# Data set: mean nearest-neighbour distance, formation energy and elastic constant C44 of crystals that contain hafnium

Included here are 15 crystals that contain hafnium, each with its mean nearest-neighbour distance, formation energy and elastic constant C44. The calculations were carried out in SevenNet at the SevenNet-l3i5+D3(BJ) level.

| crystal | structure | mean nearest-neighbour distance (Å) | formation energy (eV/atom) | C44 (GPa) |
|---|---|---|---|---|
| HfSiC2 | P6_3mc | 1.97 | -0.03 | 27.41 |
| HfGe5N8 | I-4 | 1.86 | -0.34 | 91.83 |
| HfSn4Se10 | P-3m1 | 2.72 | -0.57 | 10.28 |
| HfRhBi | half-Heusler | 2.76 | -0.63 | 35.74 |
| HfRhP | half-Heusler | 2.55 | -0.95 | 31.60 |
| Hf2Se3S | P-3m1 | 2.62 | -1.43 | 12.59 |
| Zr3HfS8 | R-3m | 2.55 | -1.64 | 9.55 |
| Cs2HfI3Cl3 | R3m | 2.91 | -1.87 | 4.39 |
| HfZn2PbO6 | R3 | 2.03 | -1.88 | 50.67 |
| HfZn2SiO6 | R3 | 1.87 | -2.41 | 99.64 |
| ZrHfGe2O8 | I-4m2 | 1.82 | -2.61 | 80.94 |
| Hf2SiSnO8 | I-4m2 | 1.85 | -2.82 | 47.26 |
| ZrHfSiGeO8 | I-4m2 | 1.77 | -2.90 | 82.64 |
| Hf2SiGeO8 | I-4m2 | 1.76 | -2.96 | 88.16 |
| Mg2HfTiO6 | R3 | 1.97 | -3.14 | 72.38 |

Of the crystals listed, Cs2HfI3Cl3 has the lowest elastic constant C44 (4.39 GPa) and HfZn2SiO6 the highest (99.64 GPa). Crystals with a higher elastic constant C44 generally have a smaller mean nearest-neighbour distance, although the pattern is not without exceptions.

The trend does not hold for HfRhBi and Zr3HfS8. Although HfRhBi has the higher elastic constant C44 of the two (35.74 GPa versus 9.55 GPa), its mean nearest-neighbour distance of 2.76 Å is larger than that of Zr3HfS8 (2.55 Å). The mean elastic constant C44 is 85.89 GPa for the 4 crystals that contain germanium and 36.50 GPa for those that do not.